Comparing density and longitudinal speed of sound in crystals of three elements

The table below collects the density and longitudinal speed of sound for 12 crystals of three elements, computed with PBEsol in VASP.

```
crystal	structure	density (g/cm³)	longitudinal speed of sound (km/s)
VWC2	Pmm2	11.1	7.5
Li2HfN2	P-3m1	7.5	6.5
Al2NiRu	P4/mmm	7.1	6.9
Sn3PbTe4	Pm-3m	7.1	3.5
LaCeO3	P3m1	7.0	5.1
Tl2SnF6	Fm-3m	6.6	2.1
NaIrS2	P-3m1	6.5	4.5
HfTiSi4	F222	6.3	6.9
ScGa3N4	Cm	5.3	7.1
B4AsP3	I-42m	3.6	10.0
Rb4I3F	Pm-3m	3.5	2.4
NaLi2P	Heusler	1.9	6.5
```

There is no obvious connection in this table between the density of a crystal and its longitudinal speed of sound. Of all the crystals here, VWC2 gives the highest density, 11.1 g/cm³, and NaLi2P the lowest density, 1.9 g/cm³.